**Table of density, band gap, volume per atom and static permittivity for crystals of three elements**

The table below lists the density, band gap, volume per atom and static permittivity of 6 crystals of three elements, all calculated with GAM in VASP.

| crystal | density (g/cm³) | band gap (eV) | volume per atom (Å³) | static relative permittivity |
|---|---|---|---|---|
| CuPN2 (I-42d) | 5.06 | 2.2 | 10.0 | 11 |
| SrCa2S3 (P-3m1) | 2.90 | 2.7 | 25.2 | 13 |
| SrCa2Te3 (P-3m1) | 4.21 | 1.8 | 36.2 | 15 |
| AgPN2 (I-42d) | 6.03 | 2.1 | 11.5 | 12 |
| SrCa2Se3 (P-3m1) | 3.84 | 2.3 | 29.1 | 14 |
| AlAgO2 (P6_3/mmc) | 5.92 | 1.5 | 11.7 | 11 |

A higher static permittivity tends to go with a larger volume per atom, although not in every case. This does not hold for AgPN2 and AlAgO2. The static permittivity of AgPN2 is higher (12 against 11), but its volume per atom of 11.5 Å³ is smaller than the 11.7 Å³ of AlAgO2. The series SrCa2S3 13, SrCa2Se3 14, SrCa2Te3 15 changes a single element down a group, and the static permittivity rises with each step.